**Computed maximum atomic spin moment and density of states near the Fermi level of iron-doped crystals**

For 8 iron-doped crystals, the maximum atomic spin moment and density of states near the Fermi level were computed with the unnamed plane-wave code using HSE06. The values are collected in the table below. For the structures themselves, a prior relaxation with r2SCAN was used.

<table>
<tr><th>crystal</th><th>crystal structure</th><th>defect</th><th>max. spin moment of an atom (μB)</th><th>DOS within 0.4 eV of the Fermi level (states/eV per atom)</th></tr>
<tr><td>Rh</td><td>fcc</td><td>Fe-doped, cell of 27 atoms</td><td>3.79</td><td>0.922</td></tr>
<tr><td>Cu3Pt</td><td>Cu3Au type</td><td>Fe-doped, cell of 32 atoms</td><td>3.41</td><td>0.233</td></tr>
<tr><td>AuSn</td><td>NiAs type</td><td>Fe-doped, cell of 32 atoms</td><td>3.12</td><td>0.282</td></tr>
<tr><td>TiPt3</td><td>Cu3Au type</td><td>Fe-doped, cell of 32 atoms</td><td>3.06</td><td>0.301</td></tr>
<tr><td>Mn3Al10</td><td>P6_3/mmc</td><td>Fe-doped, cell of 26 atoms</td><td>2.97</td><td>0.292</td></tr>
<tr><td>CuAsS</td><td>Pnma</td><td>Fe-doped, cell of 24 atoms</td><td>2.84</td><td>0.015</td></tr>
<tr><td>BaRu2O6</td><td>P-31m</td><td>Fe-doped, cell of 27 atoms</td><td>2.71</td><td>0.000</td></tr>
<tr><td>Ba4LaRu3O12</td><td>C2/m</td><td>Fe-doped, cell of 40 atoms</td><td>1.78</td><td>0.015</td></tr>
</table>

- Within this set, Fe-doped Rh shows the largest maximum atomic spin moment and Fe-doped Ba4LaRu3O12 the smallest.
- The table shows a general tendency for the density of states near the Fermi level to rise with the maximum atomic spin moment, even if individual crystals depart from it.
- Counter to this trend, the maximum atomic spin moment of Fe-doped Cu3Pt (3.41 μB) is larger than that of Fe-doped TiPt3 (3.06 μB), and yet the density of states near the Fermi level of Fe-doped Cu3Pt (0.233 states/eV per atom) is lower than that of Fe-doped TiPt3 (0.301 states/eV per atom).